# Density and density of states near the Fermi level across crystals of space group R-3m

Calculated density and density of states near the Fermi level for 12 crystals of space group R-3m follow. Method: PBE, program: Quantum ESPRESSO 7.5.

| crystal | density (g/cm³) | DOS within 0.2 eV of the Fermi level (states/eV per atom) |
|---|---|---|
| CrNi3 | 8.6 | 1.52 |
| MnPd | 8.8 | 0.71 |
| Nb2SiC | 6.6 | 0.69 |
| TiMn2B6 | 5.2 | 0.43 |
| ZnAl | 4.8 | 0.34 |
| GaBi | 8.6 | 0.57 |
| GeSn | 5.3 | 0.19 |
| LaY | 5.5 | 1.28 |
| ZrHfC2 | 9.5 | 0.15 |
| Ti4MoC5 | 5.7 | 0.26 |
| HgPb | 11.7 | 0.47 |
| Hf5C2N3 | 13.2 | 0.23 |

Density of states near the Fermi level and density show no clear relation in this table. Hf5C2N3 has the highest density, 13.2 g/cm³. ZnAl has the lowest, 4.8 g/cm³.

PBE tends to overestimate volumes slightly. Densities are therefore slightly too low.